**Crystals of three elements: density, formation energy and volume per atom**

We calculated density, formation energy and volume per atom for 13 crystals of three elements with PBE, using the unnamed plane-wave code, and put the results in the table below.

\begin{tabular}{lrrr}
\hline
crystal & density (g/cm³) & formation energy (eV/atom) & volume per atom (Å³) \\
\hline
Na6ZnAl2 (C2/m) & 1.692 & 0.099 & 28.06 \\
Al6AsP5 (Cm) & 2.469 & -0.325 & 21.95 \\
BaPI (Cc) & 4.442 & -0.798 & 36.78 \\
YSc2N3 (Immm) & 4.847 & -1.777 & 12.61 \\
ZnPb2Cl6 (I4/mmm) & 5.114 & -1.033 & 24.98 \\
Sn2SeS (Fd-3m) & 5.494 & -0.424 & 26.33 \\
VAg3O4 (I-42m) & 5.776 & -1.082 & 15.76 \\
TiNb2N3 (C2/c) & 7.328 & -1.225 & 10.41 \\
AlCuAg (I4mm) & 7.425 & -0.105 & 14.79 \\
AlGaCo2 (P4/mmm) & 7.566 & -0.427 & 11.77 \\
Ni3PtSi4 (Pm) & 7.697 & -0.542 & 13.04 \\
HfTi2N3 (P2\_1/m) & 8.428 & -1.675 & 10.38 \\
VNi4Mo (C2/m) & 8.857 & -0.172 & 11.93 \\
\hline
\end{tabular}

Crystals with a higher density mostly have a smaller volume per atom. One exception is VAg3O4 against YSc2N3: VAg3O4 has the higher density (5.776 g/cm³ versus 4.847 g/cm³), but its volume per atom is larger, 15.76 Å³ versus 12.61 Å³. So VAg3O4 has more volume per atom than YSc2N3 and is still denser. The reason is mass: on average its atoms weigh 55 u, against 37 u for YSc2N3. Likewise, for Ni3PtSi4 and TiNb2N3 the density is higher for Ni3PtSi4 (7.697 g/cm³ vs. 7.328 g/cm³), while the volume per atom of Ni3PtSi4 is larger, 13.04 Å³ against 10.41 Å³. Why is Ni3PtSi4 denser than TiNb2N3 when its atoms take up more room? The mean atomic mass of Ni3PtSi4 is 60 u, compared with 46 u for TiNb2N3, and that heavier mass more than makes up for the larger volume per atom. The range of density runs from 1.692 g/cm³ for Na6ZnAl2 up to 8.857 g/cm³ for VNi4Mo.